Collected below are 6 point defects in crystals that contain nitrogen and their distance to the site's neighbours and change in volume per atom, each value the result of an LDA calculation in CP2K.

```
crystal     crystal structure                                              defect  mean distance to neighbours (Å)  change in volume (%)
Sc5GaN6                P4/mmm                                            8.33% Si                            2.342                 6.804
Ti2N                 I4_1/amd                                               25% C                            2.056                 1.385
Al5GaN6                    Cm                                             8.33% C                            1.937                 1.334
Sc2Al2InN5                R3m                                             6.67% O                            2.198                −0.131
Ga3P2N                   P3m1                           C-doped, cell of 24 atoms                            2.049                −0.342
AlBPN                   P-6m2  8.33% Ti, +1.5% biaxial strain in the (0001) plane                            1.892                −2.467
```

Sc5GaN6 with 8.33% Si tops the list for change in volume per atom with 6.804 %, while AlBPN with 8.33% Ti comes last with −2.467 %. As a rule, change in volume per atom and distance to the site's neighbours rise together in this table. The tendency has exceptions, among them Ti2N with 25% C and Sc2Al2InN5 with 6.67% O. Although the change in volume per atom of Ti2N with 25% C is larger, at 1.385 % against −0.131 %, its distance to the site's neighbours is smaller: 2.056 Å against 2.198 Å.